### Crystals that contain ruthenium: calculated elastic constant C44, density of states near the Fermi level and elastic constant C12

We computed the elastic constant C44, density of states near the Fermi level and elastic constant C12 of 9 crystals that contain ruthenium with r2SCAN in the unnamed code. The values are listed below.

```
crystal        structure  C44 (GPa)  DOS within 0.2 eV of the Fermi level (states/eV per atom)  C12 (GPa)
Al4Co2RhRu        I4/mmm     141.52                                                        0.2     104.73
Al2NiRu          Heusler     129.31                                                        0.4     152.63
Zr3RuN4           I4/mmm      83.74                                                        0.4     136.63
Sc4Al3Ru           Im-3m     102.05                                                        0.6      80.26
Nb2CuRu           I4/mmm     100.36                                                        0.7     214.04
CuAgIrRu            P3m1      45.76                                                        0.7     155.76
AlRu2W           Heusler     127.64                                                        1.0     266.18
NbRuSi      half-Heusler      68.47                                                        1.2     167.83
AuRu             WC type      48.85                                                        1.5     217.01
```

Among the crystals in the table, AuRu has the highest density of states near the Fermi level (1.5 states/eV per atom) and Al4Co2RhRu has the lowest density of states near the Fermi level (0.2 states/eV per atom). In most cases, a higher density of states near the Fermi level goes together with a higher elastic constant C12. Sc4Al3Ru is an exception to this trend: its density of states near the Fermi level is higher than that of Al2NiRu (0.6 states/eV per atom against 0.4 states/eV per atom), yet its elastic constant C12 is lower (80.26 GPa against 152.63 GPa).